The table below covers 6 crystals that contain gold. Its columns give the effective electron mass and effective hole mass. None of these values was measured. They come from LDA calculations in SIESTA 5.4.2. The structures used here come from an earlier relaxation with PBE. The mean atomic mass is listed for comparison. It is worked out from the formula alone.

```
crystal              mean atomic mass (u)  electron mass (mₑ)  hole mass (mₑ)
Li7AuO4 (R-3m)                      25.80                1.80            2.12
Li2AgAuPd2O4 (Pmm2)                 59.56                0.71            0.43
CsLi2AuS2 (C2/m)                    67.98                0.54            1.53
CsAu3S2 (P-3m1)                    131.32                0.38            0.67
LiAuTe (Fddd)                      110.50                0.37            0.58
CsLiAu2S2 (C2/m)                    99.65                0.36            1.00
```

The largest effective electron mass belongs to Li7AuO4 (1.80 mₑ). The smallest effective electron mass belongs to CsLiAu2S2 (0.36 mₑ). In most cases a larger effective electron mass goes with a lower mean atomic mass. Take CsAu3S2 and CsLiAu2S2. The effective electron mass of CsAu3S2 is larger, 0.38 mₑ against 0.36 mₑ. But its mean atomic mass is higher, 131.32 u against 99.65 u.